Crystals that contain titanium: shear modulus, density and longitudinal speed of sound

UPET calculations with PET-MAD-S 1.6 give the shear modulus, density and longitudinal speed of sound listed here for 12 crystals that contain titanium.

| crystal | shear modulus (GPa) | density (g/cm³) | longitudinal speed of sound (km/s) |
|---|---|---|---|
| TiC (rock salt) | 177.7 | 4.8 | 10.0 |
| HfTiC2 (P4/nmm) | 175.0 | 9.1 | 7.1 |
| Ti3VB4 (Pm) | 169.3 | 4.8 | 9.2 |
| HfTiVN3 (P3m1) | 144.0 | 8.8 | 7.0 |
| HfTiVN3 (P-3m1) | 141.3 | 8.9 | 7.1 |
| Zr3HfTiN5 (Cm) | 134.2 | 8.2 | 6.9 |
| Ti4Ru2C3N3 (Pm) | 122.6 | 6.5 | 7.9 |
| TiRuWC (P-6m2) | 103.4 | 11.3 | 5.9 |
| Hf5TiSi4 (P4/m) | 94.5 | 10.0 | 5.0 |
| HfTiSi2Ge2 (F222) | 84.5 | 7.4 | 5.6 |
| TiTaAl2 (P4/mmm) | 47.9 | 7.2 | 5.2 |
| TiO2 (P3_221) | 15.1 | 2.2 | 6.5 |

Where the shear modulus is higher, the longitudinal speed of sound is usually higher too. Compare HfTiVN3 (P3m1) and Ti4Ru2C3N3: the shear modulus is higher for HfTiVN3 (P3m1) (144.0 GPa, against 122.6 GPa), but the longitudinal speed of sound is lower (7.0 km/s, against 7.9 km/s). Hf5TiSi4 is also an exception. Its shear modulus is higher than that of TiO2 (94.5 GPa against 15.1 GPa), yet its longitudinal speed of sound is lower (5.0 km/s against 6.5 km/s).